# Minimum optical phonon frequency and elastic constant C13 of crystals of space group R-3m

Let us work through a set of 7 crystals of space group R-3m. Their minimum optical phonon frequency and elastic constant C13 were calculated with UPET at the PET-MAD-S 1.6 level and are listed below. Unlike the other columns, the mean atomic mass was not calculated with the method above but worked out from the formula.

| crystal | mean atomic mass (u) | min. optical phonon at Γ (cm⁻¹) | C13 (GPa) |
|---|---|---|---|
| YScGa2N4 | 41.17 | -119 | 90.5 |
| HfNb3N4 | 64.15 | -114 | 216.5 |
| CuBiCl4 | 69.05 | -87 | 27.1 |
| Zr2Nb3N5 | 53.12 | -80 | 195.9 |
| Li4AuF5 | 31.97 | 12 | 34.3 |
| ZnAl7 | 31.78 | 52 | 59.1 |
| Zr2Ti2CN3 | 41.53 | 135 | 150.8 |

The highest elastic constant C13 in the table belongs to HfNb3N4 (216.5 GPa). The lowest belongs to CuBiCl4 (27.1 GPa). Comparing mean atomic mass with elastic constant C13, we find no clear relation between the two in this table. If we pick out the 4 crystals that contain nitrogen, their mean elastic constant C13 is 163.4 GPa, compared with 40.2 GPa for the remaining ones. Look at the signs in the phonon table. Any negative entry is how an imaginary frequency is written, and an imaginary frequency tells us the structure is not stable in this form.